Substitution energy, maximum atomic spin moment and gap between filled and empty levels of point defects in crystals that contain oxygen

Here we have calculated the substitution energy, maximum atomic spin moment and gap between filled and empty levels for 7 point defects in crystals that contain oxygen, using r2SCAN as the method and the unnamed code as the program, and collected the results in a table.

| crystal | crystal structure | defect | substitution energy (eV) | max. spin moment of an atom (μB) | gap between filled and empty levels (eV) |
|---|---|---|---|---|---|
| BeO | wurtzite | H-doped, cell of 72 atoms | 9.5 | 0.08 | 1.802 |
| PbTiO3 | P4mm | Mn-doped, cell of 40 atoms | 4.5 | 2.46 | 1.562 |
| TiO2 | P3_121 | P-doped, cell of 27 atoms | 5.8 | 0.41 | 1.351 |
| La2O3 | P-3m1 | Eu-doped, cell of 45 atoms | 1.5 | 6.05 | 0.895 |
| LaVO4 | P2_1/c | P-doped, cell of 24 atoms | 6.4 | 0.40 | 0.743 |
| AlHO2 | Pa-3 | F-doped, cell of 32 atoms | 3.2 | 0.12 | 0.727 |
| Zn2CdO3 | Cmc2_1 | Ni-doped, cell of 24 atoms | 1.7 | 1.61 | 0.000 |

Reading down the column, we find that the maximum atomic spin moment is largest for Eu-doped La2O3, at 6.05 μB, and smallest for H-doped BeO, at 0.08 μB. In most cases, the crystal with the larger maximum atomic spin moment of a pair is also the one whose substitution energy is lower, so one property tends to fall as the other rises. We should not expect the rule to hold for every pair. For P-doped TiO2 and F-doped AlHO2, the maximum atomic spin moment values are 0.41 μB and 0.12 μB, so P-doped TiO2 has the larger one, but the substitution energy values are 5.8 eV and 3.2 eV, and the substitution energy of P-doped TiO2 is higher. The defect energies shown are for neutral defects, with atoms exchanged with the pure elements.